Below are the formation energy and minimum direct gap of 9 crystals that contain lead. They were calculated, not measured. The method was PBEsol, and the program was GPAW. Unlike the other columns, the mean atomic mass is fixed by the formula. Calculations of this kind leave open whether each crystal can be made. Some of the crystals exist only on paper.

```
crystal,formation energy (eV/atom),mean atomic mass (u),minimum direct gap (eV)
LaNbPb2O6 (Amm2),-2.231,74.2,2.723
HfSn2Pb3O9 (P4/mmm),-1.800,78.8,2.463
K2SnPbF6 (P4/mmm),-2.377,51.8,1.914
Cs4SnPbCl12 (P4/mmm),-1.525,71.3,1.632
NbAlPb2O6 (Amm2),-2.199,63.0,1.284
VPb2BiO6 (Pmm2),-1.523,77.0,1.032
CdPb2Se2S (Immm),-0.509,119.5,0.829
Zr2HfPb3S9 (Cmmm),-0.981,84.7,0.821
Pb3TeSe2 (P-6m2),-0.341,151.2,0.682
```

LaNbPb2O6 has the largest minimum direct gap of the table, 2.723 eV. Pb3TeSe2 has the smallest, 0.682 eV. Where the formation energy is higher, the minimum direct gap is mostly smaller.

LaNbPb2O6 and K2SnPbF6 go against this tendency. LaNbPb2O6 has the higher formation energy, −2.231 eV/atom against −2.377 eV/atom. Yet its minimum direct gap is larger, 2.723 eV against 1.914 eV. The formation energy is almost equal for LaNbPb2O6 and NbAlPb2O6, at −2.231 eV/atom and −2.199 eV/atom. The minimum direct gap is not. It is 2.723 eV for LaNbPb2O6 and 1.284 eV for NbAlPb2O6. Split the table into the 3 crystals that contain tin and the others. The mean minimum direct gap is 2.003 eV in the first group. It is 1.228 eV in the second.